## Comparing lattice parameters c across crystals of space group C2/m that contain tellurium

Below are 8 crystals of space group C2/m that contain tellurium. Their lattice parameters c come from calculations with PBEsol in CP2K. The mean atomic mass is fixed by the formula. The calculations do not change it.

\begin{tabular}{lrr}
\hline
crystal & c (Å) & mean atomic mass (u) \\
\hline
Pb3Te2Se & 7.8479 & 159 \\
Tl2BiSbTe4 & 7.8059 & 156 \\
Pb4TeSe2S & 7.5759 & 143 \\
Sn3Te2Se & 7.6645 & 115 \\
Cd5TeSe4 & 9.9951 & 101 \\
Ge3Te2Se & 7.1567 & 92 \\
Ge6Te2Se3S & 8.0765 & 80 \\
TiSn3Te2Se2S4 & 7.1635 & 79 \\
\hline
\end{tabular}

For these crystals, the mean atomic mass does not follow the lattice parameter c in any clear way. We can follow one element down its group: Ge3Te2Se 7.1567 Å, Sn3Te2Se 7.6645 Å, Pb3Te2Se 7.8479 Å. The lattice parameter c grows from each crystal to the next.